### Comparing formation energy, effective hole mass and volume per atom across crystals that contain magnesium

I calculated the formation energy, effective hole mass and volume per atom of 14 crystals that contain magnesium with HSE06. The program used was the unnamed code. The results are collected in the table.

| crystal | structure | formation energy (eV/atom) | hole mass (mₑ) | volume per atom (Å³) |
|---|---|---|---|---|
| MgSb2O6 | C2/m | -1.584 | 4.0 | 12.3 |
| CaMgGaAgSe4 | I-4 | -1.113 | 1.9 | 27.9 |
| Mg2GeSnS6 | R3 | -0.765 | 0.7 | 19.9 |
| Mg2GaAgSe4 | I-42m | -0.996 | 0.6 | 25.8 |
| MgCdS2 | P3m1 | -1.179 | 0.6 | 24.1 |
| MgHfN2 | P3m1 | -1.428 | 0.5 | 12.4 |
| Mg3BeC2 | Pn-3m | 0.333 | 0.4 | 11.7 |
| Mg2C | antifluorite | 0.213 | 0.4 | 13.2 |
| MgWN2 | P6_3/mmc | -0.952 | 0.4 | 9.6 |
| MgGaInTe4 | I-4 | -0.619 | 0.3 | 34.1 |
| MgBeSi2As4 | I-4 | -0.309 | 0.3 | 21.1 |
| MgSiSbAs | P-4 | -0.242 | 0.2 | 26.5 |
| MgSiSbAs | I2_12_12_1 | -0.236 | 0.2 | 26.6 |
| MgBePb2As4 | I-4 | -0.148 | 0.1 | 26.0 |

Of all crystals in the table, MgSb2O6 has the largest effective hole mass, at 4.0 mₑ. MgBePb2As4 has the smallest effective hole mass, at 0.1 mₑ. Crystals with a higher formation energy tend to have a smaller effective hole mass. This is a general trend and not a strict rule. The trend does not hold for Mg3BeC2 and MgSiSbAs (P-4). Mg3BeC2 has a formation energy of 0.333 eV/atom, while MgSiSbAs (P-4) has -0.242 eV/atom. However, Mg3BeC2 has an effective hole mass of 0.4 mₑ, which is larger than the 0.2 mₑ of MgSiSbAs (P-4). I split the table into two groups. The 3 crystals that contain antimony have a mean effective hole mass of 1.5 mₑ. For the rest, the mean is 0.6 mₑ.